The band gap and effective hole mass given here for 9 crystals of four elements were calculated, with PBEsol as the method and VASP 6.6.1 as the code. We did not relax the structures with the same method: that step was done with PBE. The column with the mean atomic mass needs no calculation, since the formula fixes it. The band gaps here come from PBEsol, which usually gives smaller values than measurement. Not every crystal here is known to be makeable. Calculations of this kind cannot show that, and some of these crystals exist only on paper.

```
crystal             mean atomic mass (u)  band gap (eV)  hole mass (mₑ)
Na4WMoO8 (F-43m)                    35.7            4.4            4.63
MgZnSi4O10 (Amm2)                   22.6            3.6            3.12
ZrHfSi2O8 (Pm)                      37.8            4.2            2.59
Cs4NbBiBr12 (R-3m)                  99.6            0.5            2.56
LuGaIn2O6 (R3)                      57.0            1.9            2.53
Sc3GaB2N6 (Cm)                      25.9            2.3            1.25
ZrTi5N4O6 (Cm)                      30.2            1.6            0.85
YSc2InN4 (R3m)                      43.7            0.7            0.41
ScAlIn4N6 (Cm)                      51.3            0.7            0.39
```

At the top of the range in band gap sits Na4WMoO8 with 4.4 eV, and at the bottom Cs4NbBiBr12 with 0.5 eV. As a rule, the effective hole mass tends to be larger where the band gap is larger.

Against the tendency, the effective hole mass of ZrTi5N4O6 is smaller than that of Cs4NbBiBr12 (0.85 mₑ against 2.56 mₑ), even though ZrTi5N4O6 has the larger band gap (1.6 eV against 0.5 eV). If we take only the 5 crystals that contain oxygen, the mean band gap is 3.1 eV, compared with 1.0 eV for the remaining ones.